Here we report calculated bulk modulus, mean nearest-neighbour distance, shear modulus and Fermi velocity for 11 elemental crystals. All values come from optB88-vdW calculations run in SIESTA 5.4.2.

\begin{tabular}{lrrrr}
\hline
crystal & bulk modulus (GPa) & mean nearest-neighbour distance (Å) & shear modulus (GPa) & mean Fermi velocity (×10⁵ m/s) \\
\hline
Ir (fcc) & 331 & 2.75 & 195.99 & 7.65 \\
Ru (fcc) & 304 & 2.70 & 181.47 & 6.64 \\
Pt (fcc) & 241 & 2.82 & 46.20 & 3.94 \\
Au (hcp) & 167 & 2.94 & 36.09 & 12.98 \\
Ag (hcp) & 94 & 2.93 & 27.10 & 13.82 \\
Cd (R-3m) & 48 & 3.06 & 8.88 & 14.14 \\
Pm (fcc) & 43 & 3.60 & 21.25 & 4.51 \\
La (fcc) & 29 & 3.70 & 15.27 & 4.40 \\
Li (bcc) & 14 & 2.95 & 4.65 & 8.41 \\
Li (fcc) & 14 & 3.03 & 5.51 & 7.95 \\
Na (bcc) & 10 & 3.59 & 4.29 & 11.35 \\
\hline
\end{tabular}

Broadly, where the bulk modulus is higher, the shear modulus is higher too. One exception is given by Cd and Pm: the bulk modulus is higher for Cd (48 GPa) than for Pm (43 GPa), while the shear modulus is lower for Cd (8.88 GPa) than for Pm (21.25 GPa).